A table of minimum direct gap, minimum optical phonon frequency and c-axis lattice thermal conductivity at 300 K for crystals that contain lanthanum

For this exercise we took 7 crystals that contain lanthanum and calculated their minimum direct gap, minimum optical phonon frequency and c-axis lattice thermal conductivity at 300 K with r2SCAN, using the unnamed code. The results are in the table.

```
crystal           minimum direct gap (eV)  min. optical phonon at Γ (cm⁻¹)  c-axis lattice thermal conductivity at 300 K (W/(m K))
LaVO4 (I4_1/amd)                     3.47                            84.03                                                    9.95
LaScO3 (P-6m2)                       2.40                           104.48                                                   12.57
La2O3 (P-3m1)                        4.35                           102.23                                                    3.94
LaYO3 (P-6m2)                        2.60                            94.63                                                   16.60
La2O3 (R-3)                          4.26                            96.90                                                    3.40
La2O3 (R-3c)                         4.49                           111.21                                                    4.66
LaLuO3 (P-6m2)                       2.52                            80.51                                                   15.95
```

The c-axis lattice thermal conductivity at 300 K and the minimum direct gap tended to move in opposite directions. Crystals whose c-axis lattice thermal conductivity at 300 K was higher mostly had a minimum direct gap that was smaller. The trend breaks for LaYO3 and LaScO3. Although the c-axis lattice thermal conductivity at 300 K of LaYO3 is higher (16.60 W/(m K), compared with 12.57 W/(m K) for LaScO3), the minimum direct gap of LaYO3 is larger (2.60 eV, compared with 2.40 eV).

Likewise, La2O3 (R-3c) had a higher c-axis lattice thermal conductivity at 300 K than La2O3 (R-3) (4.66 W/(m K) versus 3.40 W/(m K)). Its minimum direct gap, however, was larger: we obtained 4.49 eV for La2O3 (R-3c) and 4.26 eV for La2O3 (R-3). The highest c-axis lattice thermal conductivity at 300 K in the table belonged to LaYO3, with 16.60 W/(m K), and the lowest to La2O3 (R-3), with 3.40 W/(m K).